This page gathers band gaps for 14 crystals that contain sodium. None of these numbers are measured. They come from HSE06@PBE calculations run in GPAW. Before running these calculations, we relaxed all structures with r2SCAN. The mean atomic mass column is not computed by the method. It is fixed by the formula of each crystal. A calculated crystal is not always one that can be made. Some of the crystals here exist only on paper, and calculations like these cannot settle the question.

| crystal | structure | mean atomic mass (u) | band gap (eV) |
|---|---|---|---|
| NaBiO2 | I4_1/amd | 66.0 | 1.6 |
| NaLuS2 | R-3m | 65.5 | 3.4 |
| Na2IBr | P4/mmm | 63.2 | 4.8 |
| NaLaHf2O6 | P4/mmm | 61.5 | 5.4 |
| NaHfNbPbO6 | F-43m | 59.8 | 4.5 |
| NaLiSn4Cl10 | I422 | 53.7 | 3.6 |
| Cs3NaH4 | Pmmm | 53.2 | 2.6 |
| NaBr | rock salt | 51.4 | 5.3 |
| Na3SbSeS3 | R3m | 45.7 | 2.8 |
| NaLaZr2O6 | Imm2 | 44.0 | 5.6 |
| Na3BSe2S | Cc | 38.5 | 3.2 |
| Na2SrSiS4 | P-42_1m | 36.2 | 3.9 |
| KNaLi6Pb2O8 | P1 | 35.9 | 2.9 |
| Na3LiNb4O12 | C2 | 32.0 | 5.7 |

In this table there is no clear relation between band gap and mean atomic mass. The band gap ranges from 1.6 eV for NaBiO2 up to 5.7 eV for Na3LiNb4O12.